Calculated Fermi velocity and density of states near the Fermi level of crystals of three elements

We calculated the Fermi velocity and density of states near the Fermi level of 7 crystals of three elements with RPBE, using GPAW 26.7.0. The values are collected below. Structures come from an earlier relaxation with r2SCAN.

| crystal | structure | mean Fermi velocity (×10⁵ m/s) | DOS within 0.2 eV of the Fermi level (states/eV per atom) |
|---|---|---|---|
| TaWC2 | P3m1 | 3.64 | 0.612 |
| WSiC2 | P3m1 | 4.66 | 0.263 |
| VWC2 | P-6m2 | 4.72 | 0.509 |
| WGeC2 | P3m1 | 5.27 | 0.230 |
| GaInSb2 | R-3m | 8.74 | 0.595 |
| GaInBi2 | R-3m | 9.34 | 0.610 |
| LiInAg2 | Heusler | 12.42 | 0.280 |

Knowing the Fermi velocity of a crystal in this table says little about its density of states near the Fermi level. The 3 crystals that contain indium have a mean Fermi velocity of 10.17 ×10⁵ m/s, the others one of 4.57 ×10⁵ m/s. Close in Fermi velocity (4.66 ×10⁵ m/s against 4.72 ×10⁵ m/s), WSiC2 and VWC2 still differ clearly in density of states near the Fermi level (0.263 states/eV per atom against 0.509 states/eV per atom). LiInAg2 has the highest Fermi velocity, at 12.42 ×10⁵ m/s. TaWC2 has the lowest, at 3.64 ×10⁵ m/s.